# Table of densities of states near the Fermi level for crystals of space group Pmmm that contain silicon

For 7 crystals of space group Pmmm that contain silicon, the densities of states near the Fermi level were computed with r2SCAN using VASP, and the results are given in the table. Before these calculations, all structures had been relaxed using PBE. Values of the mean atomic mass come from the chemical formula alone and are not outputs of the calculations.

| crystal | DOS within 0.2 eV of the Fermi level (states/eV per atom) | mean atomic mass (u) |
|---|---|---|
| V2SiGe | 0.68 | 50.6 |
| Fe3Ni3Si2 | 0.63 | 50.0 |
| Pd3Pt3Si2 | 0.32 | 120.1 |
| HfTi2TaSi4 | 0.53 | 70.9 |
| Hf2NbVSi4 | 0.48 | 76.6 |
| ZrHfSi2 | 0.41 | 81.5 |
| HfTaNb2Si4 | 0.42 | 82.2 |

Of the crystals listed, V2SiGe has the highest density of states near the Fermi level, at 0.68 states/eV per atom, and Pd3Pt3Si2 has the lowest, at 0.32 states/eV per atom. Across the table, the mean atomic mass is usually lower where the density of states near the Fermi level is higher. Against this tendency, the mean atomic mass of V2SiGe is higher than that of Fe3Ni3Si2, 50.6 u as opposed to 50.0 u, even though V2SiGe has the higher density of states near the Fermi level of the two (0.68 states/eV per atom as opposed to 0.63 states/eV per atom).